**Change in volume per atom and distance to the site's neighbours across point defects in crystals that contain ruthenium**

This table covers 9 point defects in crystals that contain ruthenium and gives change in volume per atom and distance to the site's neighbours for each. The values come from PBE calculations run in VASP.

| crystal | crystal structure | defect | change in volume (%) | mean distance to neighbours (Å) |
|---|---|---|---|---|
| AlRu | CsCl type | Pt-doped, cell of 32 atoms | 0.238 | 2.645 |
| RuBiO3 | R3c | Cd-doped, cell of 30 atoms | -0.409 | 2.513 |
| LaRu3Si2 | P6/mmm | 16.7% Ga | 0.922 | 2.598 |
| RuSi | P2_13 | 12.5% Fe | -1.946 | 2.661 |
| TiRu | CsCl type | 6.25% Zn | -0.387 | 2.700 |
| PdPtRu2Si4 | Pm | 25% Zn | 3.961 | 2.653 |
| Al4Cu2PtRu | Cmm2 | 6.25% Fe | -0.291 | 2.705 |
| RuSb2 | Pnnm | 6.25% Sn | 0.238 | 2.913 |
| Al3Ru2 | I4/mmm | Sn-doped, cell of 25 atoms | 1.928 | 2.866 |

Distance to the site's neighbours and change in volume per atom show no clear relation in this table. At the top for change in volume per atom stands PdPtRu2Si4 with 25% Zn, with 3.961 %. At the bottom stands RuSi with 12.5% Fe, with -1.946 %.